Maximum gap near the Fermi level and distance to the site's neighbours across point defects in crystals that contain lead

The numbers in this table are calculated, not measured: maximum gap near the Fermi level and distance to the site's neighbours for 15 point defects in crystals that contain lead, from PBEsol runs in VASP 6.6.1.

| crystal | crystal structure | defect | max. gap near the Fermi level (eV) | mean distance to neighbours (Å) |
|---|---|---|---|---|
| NbCoPb | half-Heusler | Mo-doped, cell of 24 atoms | 0.90 | 2.558 |
| SnPb3Te4 | R3m | Li-doped, cell of 32 atoms | 0.51 | 3.184 |
| Pb6Te5Se | P-3m1 | Sb-doped, cell of 36 atoms | 0.39 | 3.015 |
| Nb4Co4Sn3Pb | P-43m | As-doped, cell of 24 atoms | 0.93 | 2.443 |
| SrPb3Se2S2 | R-3m | Ag-doped, cell of 32 atoms | 0.62 | 2.924 |
| Ba2HfPbO6 | Fm-3m | Sb-doped, cell of 40 atoms | 2.18 | 2.040 |
| Cs2PbO3 | Cmc2_1 | Sn-doped, cell of 36 atoms | 1.62 | 2.066 |
| CdPbSeS | R3m | Bi-doped, cell of 28 atoms | 0.50 | 2.909 |
| Pb3SeS2 | I4/mmm | I-doped, cell of 30 atoms | 0.25 | 3.268 |
| PbF2 | Pnma | Ga-doped, cell of 24 atoms | 2.39 | 2.373 |
| TlPbI3 | Cmcm | 5.56% Se | 1.76 | 2.956 |
| BaHf2PbO6 | Pmm2 | 4.17% N | 2.73 | 2.151 |
| PbTe | rock salt | Br-doped, cell of 32 atoms | 0.28 | 3.289 |
| Ba2TiPbO6 | Fm-3m | Ni-doped, cell of 40 atoms | 0.89 | 1.947 |
| CdPbTeS | R3m | Al-doped, cell of 28 atoms | 0.49 | 2.719 |

Roughly speaking, maximum gap near the Fermi level runs against distance to the site's neighbours: a larger distance to the site's neighbours mostly goes with a smaller maximum gap near the Fermi level. Compare Ga-doped PbF2 with Ni-doped Ba2TiPbO6: distance to the site's neighbours is 2.373 Å and 1.947 Å, maximum gap near the Fermi level is 2.39 eV and 0.89 eV. So Ga-doped PbF2 has the larger distance to the site's neighbours but the larger maximum gap near the Fermi level. The 4 crystals that contain oxygen have a mean distance to the site's neighbours of 2.051 Å. For the others the mean is 2.876 Å. The distance to the site's neighbours of Br-doped PbTe is largest in the table at 3.289 Å, while that of Ni-doped Ba2TiPbO6 is smallest at 1.947 Å.